**Antimony vacancies in crystals that contain selenium, with calculated defect formation energy and maximum gap near the Fermi level**

Calculations with PBE in GPAW gave the defect formation energy and maximum gap near the Fermi level of the 6 antimony vacancies in crystals that contain selenium listed here.

```
crystal       crystal structure                                                       defect  defect formation energy (eV)  max. gap near the Fermi level (eV)
BiSbTe2Se                     –                          Sb vacancy, sheet, cell of 34 atoms                           2.4                                 0.9
Sb2TeSe2                      –  Sb vacancy (next to 3 Se and 3 Te), sheet, cell of 34 atoms                           2.1                                 0.8
Sb2Se3                        –            Sb vacancy (6-fold site), sheet, cell of 29 atoms                           2.0                                 1.0
Bi2Sb2Te3Se3                  –  Sb vacancy (next to 1 Se and 5 Te), sheet, cell of 19 atoms                           1.6                                 0.7
Sb4Te5Se                     Cm                   Sb vacancy (site 2 of 4), cell of 29 atoms                           1.5                                 0.5
Sb2As2Te3Se3                  –  Sb vacancy (next to 3 Se and 2 Te), sheet, cell of 29 atoms                           1.2                                 0.7
```

Of the crystals listed, the Sb vacancy in Sb2Se3 had the largest maximum gap near the Fermi level, 1.0 eV, and the Sb vacancy in Sb4Te5Se had the smallest maximum gap near the Fermi level, 0.5 eV. A higher defect formation energy mostly went together with a larger maximum gap near the Fermi level. The tendency did not hold for the Sb vacancy in BiSbTe2Se and the Sb vacancy in Sb2Se3. With a higher defect formation energy (2.4 eV against 2.0 eV), the Sb vacancy in BiSbTe2Se nevertheless had the smaller maximum gap near the Fermi level of the two (0.9 eV against 1.0 eV). All defects were neutral. Their energies referred to atoms exchanged with the pure elements.